### Calculated distance to the site's neighbours, change in volume per atom and substitution energy for point defects in crystals that contain niobium

This table covers 10 point defects in crystals that contain niobium. Its columns give the distance to the site's neighbours, change in volume per atom and substitution energy. The numbers come from MACE-MPA-0 calculations run in MACE 0.3.16.

| crystal | crystal structure | defect | mean distance to neighbours (Å) | change in volume (%) | substitution energy (eV) |
|---|---|---|---|---|---|
| Nb3Au | Pm-3n | Ni-doped, cell of 32 atoms | 2.872 | -1.07 | 0.235 |
| HfNb3C4 | R-3m | Ti-doped, cell of 32 atoms | 2.242 | -1.05 | 0.341 |
| TaNb3N4 | P-6m2 | V-doped, cell of 32 atoms | 2.188 | -0.91 | 0.875 |
| TaNbAl6 | C2/m | Zn-doped, cell of 24 atoms | 2.784 | 0.02 | 0.397 |
| TiNbAl2Ru4 | R-3m | Zn-doped, cell of 32 atoms | 2.680 | 0.13 | 1.705 |
| TaNbP2 | C2 | Hf-doped, cell of 36 atoms | 2.557 | 0.74 | -0.503 |
| KNbO3 | P4mm | Rb-doped, cell of 40 atoms | 2.924 | 0.79 | 0.414 |
| Li16Nb2N8O | R-3 | C-doped, cell of 27 atoms | 2.159 | 1.64 | 3.311 |
| Nb2C | CdI2 type | P-doped, cell of 27 atoms | 2.354 | 2.39 | 0.882 |
| Lu2TaNbO8 | P2 | N-doped, cell of 24 atoms | 1.966 | 2.92 | 4.482 |

Let us start with the change in volume per atom. N-doped Lu2TaNbO8 has the largest change in volume per atom in the table, at 2.92 %. Ni-doped Nb3Au has the smallest, at -1.07 %. A pattern appears when we sort by change in volume per atom. As the change in volume per atom becomes larger, the substitution energy mostly becomes higher. Some crystals may break the pattern. Take Hf-doped TaNbP2 and V-doped TaNb3N4 as a counterexample. Their change in volume per atom values are 0.74 % and -0.91 %. Their substitution energy values are -0.503 eV and 0.875 eV. So Hf-doped TaNbP2 has the larger change in volume per atom, but its substitution energy is lower. Likewise, Rb-doped KNbO3 and Zn-doped TiNbAl2Ru4 do not fit the tendency. The change in volume per atom of Rb-doped KNbO3, 0.79 %, is larger than the 0.13 % of Zn-doped TiNbAl2Ru4. Even so, Rb-doped KNbO3 has the lower substitution energy. Its value is 0.414 eV, while Zn-doped TiNbAl2Ru4 has 1.705 eV. Take the 3 crystals that contain oxygen. Their change in volume per atom averages 1.78 %. The other crystals average 0.04 %. All defects here are neutral. Their energies assume that atoms are exchanged with the pure elements.